### Calculated Young's modulus, maximum zone-centre phonon frequency without LO shift and effective hole mass of crystals that contain tin

All entries are calculated values: the Young's modulus, maximum zone-centre phonon frequency without LO shift and effective hole mass of 9 crystals that contain tin, computed with PBEsol using VASP.

```
crystal     structure  Young's modulus (GPa)  max. phonon at Γ, no LO shift (cm⁻¹)  hole mass (mₑ)
Ge2SnTe2Se       P3m1                     75                                173.13            0.11
Mg2SnSe3         Immm                     84                                237.72            0.20
GeSnS2             Pm                     66                                268.24            0.25
SnC7            P-43m                    498                               1162.52            0.37
KSnP           P6_3mc                     50                                310.90            0.38
Hf2CoAuSn2        R3m                    178                                253.71            0.45
TiSnO3           P4mm                     99                                769.28            0.46
Si4SnC5          Imm2                    376                                863.27            0.59
Si3SnO8          Cmmm                    401                                892.93            1.34
```

No crystal in the table exceeds the Young's modulus of SnC7 (498 GPa), and none falls below that of KSnP (50 GPa). Young's modulus and maximum zone-centre phonon frequency without LO shift are positively correlated in this set: crystals whose Young's modulus is higher mostly have a higher maximum zone-centre phonon frequency without LO shift. The trend does not hold for Mg2SnSe3 and KSnP. Although the Young's modulus of Mg2SnSe3, 84 GPa, is higher than that of KSnP, 50 GPa, the maximum zone-centre phonon frequency without LO shift of Mg2SnSe3 (237.72 cm⁻¹) is lower than that of KSnP (310.90 cm⁻¹).